We calculated the work function and density of states near the Fermi level of 14 films with (11-20) faces that contain carbon with LDA, running VASP, and the values are set out in the table below. The calculations started from structures that had already been relaxed with r2SCAN.

```
crystal             crystal structure   film  work function (eV)  DOS within 0.2 eV of the Fermi level (states/eV per atom)
Si3Ge2C(11-20)                   P3m1  5.5 Å                 5.1                                                       0.40
Si3Ge4C(11-20)                   P3m1  5.6 Å                 4.9                                                       0.25
NbWCN(11-20)                     P3m1  8.7 Å                 4.6                                                       0.52
Nb2PC(11-20)                 P6_3/mmc  8.2 Å                 4.4                                                       0.65
Zr2CN(11-20)                     R-3m  9.8 Å                 3.4                                                       0.43
HfWC(11-20)                      P3m1  7.7 Å                 3.8                                                       0.71
LiMoC2(11-20)                    R-3m  6.1 Å                 4.9                                                       0.26
Ge5C(11-20)                      P3m1  5.7 Å                 4.9                                                       0.37
NbVC(11-20)                      P3m1  7.5 Å                 3.7                                                       0.78
TiNbC2(11-20)                    R-3m  9.3 Å                 4.2                                                       0.38
Si3Ge3Sn2C2(11-20)                R3m  7.5 Å                 4.7                                                       0.28
MoSiC2(11-20)                    P3m1  6.2 Å                 4.9                                                       0.34
Y2C(11-20)                       R-3m  5.3 Å                 3.1                                                       1.23
TiMoC2(11-20)                    R-3m  7.6 Å                 4.3                                                       0.60
```

In most cases, a crystal with a higher density of states near the Fermi level than another had a smaller work function. This did not hold for Si3Ge2C(11-20) and Si3Ge3Sn2C2(11-20). The density of states near the Fermi level of Si3Ge2C(11-20) was higher (0.40 states/eV per atom against 0.28 states/eV per atom), while its work function was larger (5.1 eV against 4.7 eV). Averaged over the 4 crystals that contain germanium, the work function came to 4.9 eV, against 4.1 eV for the remaining crystals. Among the crystals of the table, Si3Ge2C(11-20) had the largest work function, at 5.1 eV, and Y2C(11-20) the smallest, at 3.1 eV.